**Calculated mean nearest-neighbour distance and formation energy of crystals of space group Ima2**

Set out below are the mean nearest-neighbour distance and formation energy of 13 crystals of space group Ima2. Every value was calculated with UPET, using PET-OMat-S.

```
crystal,mean nearest-neighbour distance (Å),formation energy (eV/atom)
HfNbSi,2.667,-0.656
MnFeB,2.126,-0.338
NbCoMo,2.530,-0.076
InCuSe2,2.484,-0.413
Al3GaSbAs3,2.510,-0.341
CsNaGeAs2,2.791,-0.326
KNaGeAs2,2.799,-0.324
MgSiN2,1.809,-0.905
MgSnSb2,2.988,-0.042
TiCoMo,2.499,-0.162
MgSnP2,2.613,-0.007
CoPtB,2.094,-0.091
MgSnN2,2.037,-0.018
```

Of the crystals in the table, MgSnSb2 has the largest mean nearest-neighbour distance, at 2.988 Å, and MgSiN2 the smallest, at 1.809 Å. Knowing the formation energy of a crystal in this set would tell one little about its mean nearest-neighbour distance. Not all of these crystals need be obtainable in practice, and calculations of this sort cannot settle the matter. Some exist only on paper.